## Films with (001) faces: band gap and electron affinity

The band gap and electron affinity were calculated for 7 films with (001) faces. The method is AM05. The program is SIESTA. Before these calculations, the structures were relaxed with PBE.

```
crystal,crystal structure,film,band gap (eV),electron affinity (eV)
Si(001),Cmcm,"6.4 Å, H-capped",0.69,3.72
Si2Ge(001),C2/c,"6.5 Å, H-capped",1.13,3.42
K2SnTe3(001),Cmce,4.4 Å,1.44,3.72
Al4GeO8(001),C2/m,22.8 Å,1.81,4.81
TiO2(001),Pnma,4.5 Å,2.04,3.90
Zr3HfO8(001),Immm,10.4 Å,2.58,4.21
LuNbO4(001),P2/c,10.5 Å,3.14,4.01
```

The band gap and the electron affinity tend to rise together. A larger band gap mostly goes with a larger electron affinity. The tendency does not hold for LuNbO4(001) and Al4GeO8(001). The band gap of LuNbO4(001) is larger (3.14 eV, against 1.81 eV for Al4GeO8(001)). Its electron affinity is smaller (4.01 eV, against 4.81 eV). Split the table into the 4 crystals that contain oxygen and the rest. The mean electron affinity is 4.23 eV for the first group and 3.62 eV for the second.